# Computed Poisson's ratio, mean nearest-neighbour distance and density for elemental crystals

Using VASP 6.6.1 with AM05, we computed the Poisson's ratio, mean nearest-neighbour distance and density of 10 elemental crystals, and the table reports the results.

```
crystal,structure,Poisson's ratio,mean nearest-neighbour distance (Å),density (g/cm³)
K,fcc,0.3399,4.717,0.9
Sr,fcc,0.2844,4.224,2.7
Sn,fcc,0.4445,3.340,7.5
Sn,Pm-3m,0.3889,3.035,7.1
Ti,fcc,0.3471,2.869,4.8
Ru,hcp,0.2376,2.624,12.7
Cu,fcc,0.3357,2.521,9.3
Ge,P4_32_12,0.1829,2.494,5.8
Ni,fcc,0.2943,2.446,9.4
Co,hcp,0.2851,2.432,9.5
```

A higher density is mostly accompanied by a smaller mean nearest-neighbour distance in this set, though not in every case. Sn (fcc) runs against this trend. Its density is higher than that of Ti (7.5 g/cm³ against 4.8 g/cm³), yet its mean nearest-neighbour distance is larger (3.340 Å against 2.869 Å). The mean nearest-neighbour distance ranges from 2.432 Å for Co to 4.717 Å for K.